### Densities of states at the Fermi level for a set of crystals that contain silicon

Calculations with revPBE in SIESTA 5.4.2 provided the densities of states at the Fermi level of 10 crystals that contain silicon, which are summarized in the table below. Before these calculations, all structures were relaxed with PBEsol. Note on the table: the mean atomic mass follows from the formula and is not an output of the calculations.

\begin{tabular}{lrr}
\hline
crystal & mean atomic mass (u) & DOS at the Fermi level (states/eV per atom) \\
\hline
Hf3Co3SiGe2 (P-6) & 98.4 & 0.72 \\
TiTaSi2 (R-3m) & 71.2 & 0.64 \\
TaNbSi2 (R-3m) & 82.5 & 0.60 \\
Zr3Co3SiGe2 (P-6) & 69.3 & 0.68 \\
ZrTaSi2 (R-3m) & 82.1 & 0.61 \\
Co3W3SiGe2 (P-6) & 100.2 & 0.98 \\
HfTaSi2 (R-3m) & 103.9 & 0.58 \\
Ti3Co3SiGe2 (P-6) & 54.9 & 0.83 \\
Ta3Co3SiGe2 (P-6) & 99.2 & 0.71 \\
TaVSi2 (R-3m) & 72.0 & 0.76 \\
\hline
\end{tabular}

Among these crystals, Co3W3SiGe2 has the highest density of states at the Fermi level (0.98 states/eV per atom), while HfTaSi2 has the lowest (0.58 states/eV per atom). For these crystals, knowing the mean atomic mass says little about the density of states at the Fermi level. The mean density of states at the Fermi level is 0.80 states/eV per atom for the crystals outside the group of 6 that contain tantalum, and 0.65 states/eV per atom within that group. The mean atomic mass is almost equal for Co3W3SiGe2 (100.2 u) and Ta3Co3SiGe2 (99.2 u), whereas the density of states at the Fermi level is 0.98 states/eV per atom for the former and 0.71 states/eV per atom for the latter.